The table below lists the Young's modulus and formation energy of 7 crystals of space group Pmm2, all calculated with PBEsol in VASP.

| crystal | Young's modulus (GPa) | formation energy (eV/atom) |
|---|---|---|
| CaCdAsI | 10.9 | -0.7218 |
| RbYTeO | 25.2 | -1.7888 |
| AlInSbN | 71.2 | -0.1713 |
| AlIn5As5P | 74.1 | -0.2295 |
| AlGaBiP | 75.8 | -0.0918 |
| Al3Ir | 132.0 | -0.4471 |
| GaBAsP | 181.0 | -0.0858 |

The formation energy ranges from -1.7888 eV/atom for RbYTeO up to -0.0858 eV/atom for GaBAsP. On the whole, the Young's modulus and the formation energy go up together: a higher Young's modulus tends to come with a higher formation energy. Al3Ir and AlInSbN do not follow this. The Young's modulus of Al3Ir is higher (132.0 GPa versus 71.2 GPa), but its formation energy of -0.4471 eV/atom is lower than the -0.1713 eV/atom of AlInSbN.